### Formation energy, Young's modulus and transverse speed of sound for crystals of space group P4/mmm

Here we look at 6 crystals of space group P4/mmm. For each one, the table gives the formation energy, Young's modulus and transverse speed of sound, calculated with PBE using Quantum ESPRESSO.

| crystal | formation energy (eV/atom) | Young's modulus (GPa) | transverse speed of sound (km/s) |
|---|---|---|---|
| Mg3ZnO4 | −2.339 | 248 | 4.8 |
| HfTiN2 | −1.699 | 424 | 4.2 |
| ZrHfN2 | −1.744 | 383 | 3.8 |
| Al3Cu | −0.102 | 117 | 3.4 |
| La2PN | −1.180 | 133 | 3.1 |
| GeSnS2 | −0.272 | 91 | 2.8 |

The highest formation energy belongs to Al3Cu (−0.102 eV/atom), and the lowest to Mg3ZnO4 (−2.339 eV/atom). Crystals with a higher formation energy mostly have a lower transverse speed of sound. HfTiN2 and ZrHfN2 go against this. With −1.699 eV/atom, HfTiN2 has the higher formation energy (for ZrHfN2 it is −1.744 eV/atom), but the transverse speed of sound of HfTiN2, 4.2 km/s, is higher than that of ZrHfN2, 3.8 km/s.